**Change in volume per atom, substitution energy and density of states near the Fermi level across a set of point defects in crystals that contain tin**

We calculated the change in volume per atom, substitution energy and density of states near the Fermi level of 12 point defects in crystals that contain tin with PBEsol, running the calculations in the unnamed code. The table gathers the results.

```json
[
  {"crystal": "PtSn2", "crystal structure": "fluorite", "defect": "Ni-doped, cell of 24 atoms", "change in volume (%)": -1.365, "substitution energy (eV)": 0.83, "DOS within 0.4 eV of the Fermi level (states/eV per atom)": 0.4},
  {"crystal": "Ga3Sn", "crystal structure": "Cm", "defect": "Zn-doped, cell of 32 atoms", "change in volume (%)": -0.437, "substitution energy (eV)": 0.04, "DOS within 0.4 eV of the Fermi level (states/eV per atom)": 0.3},
  {"crystal": "IrSn2", "crystal structure": "fluorite", "defect": "In-doped, cell of 24 atoms", "change in volume (%)": -0.195, "substitution energy (eV)": 0.18, "DOS within 0.4 eV of the Fermi level (states/eV per atom)": 0.4},
  {"crystal": "SiGe3Sn2", "crystal structure": "P3m1", "defect": "P-doped, cell of 24 atoms", "change in volume (%)": -0.406, "substitution energy (eV)": 0.09, "DOS within 0.4 eV of the Fermi level (states/eV per atom)": 0.2},
  {"crystal": "GeSn2Te4", "crystal structure": "P-1", "defect": "Al-doped, cell of 35 atoms", "change in volume (%)": -1.017, "substitution energy (eV)": -0.26, "DOS within 0.4 eV of the Fermi level (states/eV per atom)": 0.4},
  {"crystal": "In2Ag9Sn", "crystal structure": "P2/m", "defect": "Cu-doped, cell of 24 atoms", "change in volume (%)": -1.232, "substitution energy (eV)": 0.34, "DOS within 0.4 eV of the Fermi level (states/eV per atom)": 0.3},
  {"crystal": "Si3Sn2", "crystal structure": "R-3m", "defect": "Al-doped, cell of 30 atoms", "change in volume (%)": -1.316, "substitution energy (eV)": -0.34, "DOS within 0.4 eV of the Fermi level (states/eV per atom)": 0.1},
  {"crystal": "InNi3Sn2", "crystal structure": "P6/mmm", "defect": "Mg-doped, cell of 36 atoms", "change in volume (%)": -0.257, "substitution energy (eV)": 0.00, "DOS within 0.4 eV of the Fermi level (states/eV per atom)": 0.4},
  {"crystal": "CuAg5Sn2", "crystal structure": "Pm", "defect": "Sb-doped, cell of 32 atoms", "change in volume (%)": 0.427, "substitution energy (eV)": 0.32, "DOS within 0.4 eV of the Fermi level (states/eV per atom)": 0.3},
  {"crystal": "Ge3Sn", "crystal structure": "P3m1", "defect": "P-doped, cell of 36 atoms", "change in volume (%)": -0.228, "substitution energy (eV)": 0.07, "DOS within 0.4 eV of the Fermi level (states/eV per atom)": 0.2},
  {"crystal": "Ge3Sn2", "crystal structure": "Cm", "defect": "Al-doped, cell of 30 atoms", "change in volume (%)": 0.095, "substitution energy (eV)": 0.29, "DOS within 0.4 eV of the Fermi level (states/eV per atom)": 0.1},
  {"crystal": "Ir5Sn7", "crystal structure": "I4mm", "defect": "Pt-doped, cell of 36 atoms", "change in volume (%)": 0.385, "substitution energy (eV)": -0.38, "DOS within 0.4 eV of the Fermi level (states/eV per atom)": 0.4}
]
```

Plotting change in volume per atom against substitution energy for these crystals would give no clear trend. Of all the crystals listed, Ni-doped PtSn2 has the highest substitution energy and Pt-doped Ir5Sn7 the lowest substitution energy, with 0.83 eV and −0.38 eV. Each defect is neutral, and its energy is for atoms exchanged with the pure elements.